Below are 11 crystals of three elements. We calculated their elastic constant C12, elastic constant C33, formation energy and elastic constant C13 with LDA, using CP2K 2026.2.

| crystal | structure | C12 (GPa) | C33 (GPa) | formation energy (eV/atom) | C13 (GPa) |
|---|---|---|---|---|---|
| ScInO3 | R3c | 168.14 | 241 | −2.8365 | 130.2 |
| Ge2SeS | P4/mmm | 68.86 | 203 | −0.2632 | 7.3 |
| ScBSe3 | I-4m2 | 95.32 | 172 | −0.7180 | 36.0 |
| Al3SbAs2 | P3m1 | 40.49 | 134 | −0.3647 | 34.0 |
| Ga3SbAs2 | I-4m2 | 24.89 | 103 | −0.2419 | 46.7 |
| LaAlGa | P-6m2 | 41.59 | 98 | −0.6356 | 42.2 |
| TlAgSe2 | I-42d | 50.37 | 66 | −0.1390 | 50.0 |
| Sc2Ge2Te5 | P-3m1 | 22.07 | 62 | −0.7084 | 21.8 |
| SbAsSe3 | R3m | 30.28 | 57 | −0.1708 | 31.0 |
| Sc2TeSe2 | R3m | 21.21 | 53 | −1.5715 | 13.9 |
| La2GeBr2 | R-3m | 21.84 | 33 | −1.6992 | 15.7 |

Knowing the formation energy of a crystal in this table does not help you guess its elastic constant C13. 4 crystals in the table contain scandium. Their mean formation energy is −1.4586 eV/atom. For the others, the mean is −0.5021 eV/atom. Of all crystals in the table, TlAgSe2 has the highest formation energy (−0.1390 eV/atom). ScInO3 has the lowest formation energy (−2.8365 eV/atom).